### Electron affinity, band gap and ionisation energy for a set of films with (10-10) faces

Below are the electron affinity, band gap and ionisation energy of 7 films with (10-10) faces. All values were calculated with LDA, using CP2K. Before these calculations, the structures were relaxed with PBEsol.

| crystal | crystal structure | film | electron affinity (eV) | band gap (eV) | ionisation energy (eV) |
|---|---|---|---|---|---|
| SnC(10-10) | wurtzite | 9.2 Å, H-capped | 2.215 | 2.283 | 4.5 |
| GaSb(10-10) | wurtzite | 11.2 Å | 4.242 | 0.365 | 4.6 |
| Pb3Te2Se(10-10) | P-3m1 | 7.8 Å | 4.410 | 0.499 | 4.9 |
| In6PN5(10-10) | P31m | 16.4 Å | 5.096 | 0.259 | 5.4 |
| AlInCu2O4(10-10) | P-3m1 | 5.3 Å | 4.806 | 0.607 | 5.4 |
| AlAs(10-10) | wurtzite | 6.9 Å | 3.913 | 1.576 | 5.5 |
| AlGa2N3(10-10) | – | 8 Å, Al at the surface | 3.879 | 1.827 | 5.7 |

Highest value of electron affinity: In6PN5(10-10), 5.096 eV. Lowest value: SnC(10-10), 2.215 eV. In most cases, a crystal whose band gap is larger has a smaller electron affinity. Compare AlInCu2O4(10-10) with GaSb(10-10): the band gap is 0.607 eV and 0.365 eV, so AlInCu2O4(10-10) has the larger band gap. The electron affinity of AlInCu2O4(10-10) (4.806 eV) is nevertheless larger than that of GaSb(10-10) (4.242 eV).